### Crystals that contain magnesium and their effective hole mass, effective electron mass and band gap

We calculated the effective hole mass, effective electron mass and band gap of 16 crystals that contain magnesium with PBE+D3(BJ), using CP2K, and the results are listed below. We did not relax the structures with the same method. They had already been relaxed with PBEsol. Unlike the other columns, the mean atomic mass is taken from the formula and not from the calculations.

| crystal | structure | hole mass (mₑ) | mean atomic mass (u) | electron mass (mₑ) | band gap (eV) |
|---|---|---|---|---|---|
| MgSe2O5 | C2/c | 1.946 | 32.78 | 1.7 | 3.24 |
| Mg3CdH6F2 | Amm2 | 0.913 | 19.11 | 0.5 | 2.76 |
| Mg2P2O7 | C2/m | 2.201 | 20.23 | 0.5 | 5.48 |
| MgAl2O4 | spinel | 2.292 | 20.32 | 0.4 | 5.26 |
| Mg3CdH8 | Cmmm | 0.639 | 16.12 | 0.4 | 2.16 |
| MgZnO2 | Cm | 0.847 | 30.42 | 0.3 | 1.87 |
| MgPb2SeS2 | Imm2 | 0.255 | 96.97 | 0.2 | 0.58 |
| Mg3Se2S | Cmc2_1 | 0.527 | 43.82 | 0.2 | 2.69 |
| MgZn4O5 | Cm | 0.561 | 36.58 | 0.2 | 1.13 |
| MgZnCdS3 | P3m1 | 0.461 | 49.71 | 0.2 | 1.79 |
| MgZn3SeS3 | R3m | 0.387 | 49.45 | 0.2 | 1.67 |
| MgZn4CdO6 | R3 | 0.493 | 41.19 | 0.2 | 0.89 |
| MgZn3CdO5 | Cm | 0.491 | 41.28 | 0.2 | 0.79 |
| Mg2Zn2Te3S | Pm | 0.295 | 74.28 | 0.1 | 0.57 |
| MgZnCd3O5 | Cm | 0.255 | 50.69 | 0.1 | 0.30 |
| Mg2Cd2HgSe5 | R3m | 0.182 | 86.89 | 0.1 | 0.48 |

On the whole, a larger effective hole mass goes with a larger band gap in this table. Expect some exceptions. Not every pair follows this. For MgZnO2 the effective hole mass is 0.847 mₑ and the band gap is 1.87 eV. For Mg3Se2S they are 0.527 mₑ and 2.69 eV. So the larger effective hole mass here comes with the smaller band gap. Among these crystals, MgAl2O4 has the largest effective hole mass (2.292 mₑ) and Mg2Cd2HgSe5 the smallest (0.182 mₑ).